Calculated values of the density of states near the Fermi level and density are presented for 16 crystals of three elements. The calculations were carried out with VASP at the r2SCAN level. Values of the mean atomic mass are derived from the formula rather than from the calculations.

| crystal | structure | DOS within 0.2 eV of the Fermi level (states/eV per atom) | density (g/cm³) | mean atomic mass (u) |
|---|---|---|---|---|
| NbRuSi | half-Heusler | 1.20 | 7.16 | 74.0 |
| Li2LuMg | Heusler | 1.02 | 4.05 | 53.3 |
| LaCoSi2 | Cmcm | 0.55 | 5.90 | 63.5 |
| TaCdSe2 | P-6m2 | 0.55 | 8.01 | 112.8 |
| TaGe2Sb | R3m | 0.53 | 8.96 | 112.0 |
| Ti3Nb2N5 | Immm | 0.45 | 6.62 | 39.9 |
| Sc2Al2Sn | P4/mbm | 0.40 | 4.22 | 52.5 |
| Ca2Au2Pb | P4/mbm | 0.38 | 9.03 | 136.3 |
| B3SbN4 | P-43m | 0.36 | 5.17 | 26.3 |
| LiZr2S4 | C2/m | 0.34 | 3.68 | 45.4 |
| ZrHfN2 | P4/nmm | 0.30 | 10.49 | 74.4 |
| Ta2CN | C2/m | 0.29 | 14.70 | 97.0 |
| Sc2AlP3 | P-6m2 | 0.16 | 3.17 | 35.0 |
| Cd3SiO | Imma | 0.15 | 6.72 | 76.3 |
| MgCu4Sn | F-43m | 0.14 | 7.72 | 66.2 |
| Cu2SiTe3 | Imm2 | 0.11 | 5.72 | 89.7 |

The data provide no clear evidence of a correlation between the density of states near the Fermi level and the density. Of the crystals considered, NbRuSi has the highest density of states near the Fermi level, at 1.20 states/eV per atom, whereas Cu2SiTe3 has the lowest, at 0.11 states/eV per atom.